The values of density and volume per atom shown here for 9 crystals that contain bismuth come from PBE calculations carried out in VASP. The mean atomic mass was worked out from the formula of each crystal, not from the calculations.

| crystal | structure | density (g/cm³) | volume per atom (Å³) | mean atomic mass (u) |
|---|---|---|---|---|
| ReBi | CsCl type | 16.8 | 19.6 | 197.59 |
| Hf3PtBi | Pm-3m | 11.8 | 26.4 | 187.91 |
| Bi2Te | P4_2/nmc | 8.1 | 37.4 | 181.85 |
| Bi4O | Im-3m | 10.2 | 27.8 | 170.38 |
| Bi2Te3 | R-3m | 7.3 | 36.6 | 160.15 |
| BiTe3 | P4mm | 4.5 | 55.1 | 147.94 |
| BiTe5 | F-43m | 7.7 | 30.3 | 141.16 |
| Bi2Se3 | I4mm | 6.7 | 32.4 | 130.97 |
| TaBi2O5 | I4mm | 8.8 | 16.0 | 84.86 |

The density and the volume per atom run roughly against each other in this table, in that a higher density usually comes with a smaller volume per atom. Comparing Hf3PtBi and TaBi2O5 shows an exception. The density is higher for Hf3PtBi (11.8 g/cm³) than for TaBi2O5 (8.8 g/cm³). The volume per atom, however, is larger for Hf3PtBi (26.4 Å³) than for TaBi2O5 (16.0 Å³).

Although Hf3PtBi has the larger volume per atom, it is the denser of the two because its atoms are heavier on average (187.91 u against 84.86 u for TaBi2O5). Another counter-example: although Bi2Te has a higher density than Bi2Se3 (8.1 g/cm³ and 6.7 g/cm³ respectively), its volume per atom is larger, at 37.4 Å³ compared with 32.4 Å³. Density is mean atomic mass over volume per atom, so the heavier atoms of Bi2Te (181.85 u, compared with 130.97 u for Bi2Se3) outweigh its larger volume per atom and make it the denser crystal. BiTe3 has the largest volume per atom in the table, at 55.1 Å³, while TaBi2O5 has the smallest volume per atom, at 16.0 Å³.